## Calculated values of mean nearest-neighbour distance, band gap and density of states near the Fermi level for crystals of space group Cm that contain sulfur

Calculations with PBEsol in VASP yield the mean nearest-neighbour distance, band gap and density of states near the Fermi level for 6 crystals of space group Cm that contain sulfur. These values make up the table. No calculation enters the mean atomic mass. It is derived from the formula of each crystal.

| crystal | mean atomic mass (u) | mean nearest-neighbour distance (Å) | band gap (eV) | DOS within 0.2 eV of the Fermi level (states/eV per atom) |
|---|---|---|---|---|
| Cu2HgSnTeSeS2 | 89.6 | 2.40 | 0.000 | 0.1 |
| ScSbTe2S | 90.8 | 2.74 | 0.000 | 0.2 |
| Cu2HgPbSeS3 | 88.8 | 2.36 | 0.000 | 0.3 |
| CdCu2PbTeS3 | 83.8 | 2.38 | 0.000 | 0.3 |
| RuTeS | 86.9 | 2.40 | 0.000 | 0.6 |
| Cu4HgSe2S3 | 70.9 | 2.27 | 0.000 | 0.8 |

The mean nearest-neighbour distance broadly follows the mean atomic mass. Compare Cu2HgPbSeS3 with CdCu2PbTeS3. The mean atomic mass is 88.8 u for Cu2HgPbSeS3 and 83.8 u for CdCu2PbTeS3. The mean nearest-neighbour distance, however, is 2.36 Å for Cu2HgPbSeS3 and 2.38 Å for CdCu2PbTeS3, so it is smaller for Cu2HgPbSeS3. Calculations of this kind do not show whether all of these crystals can be made. Some of them exist only on paper.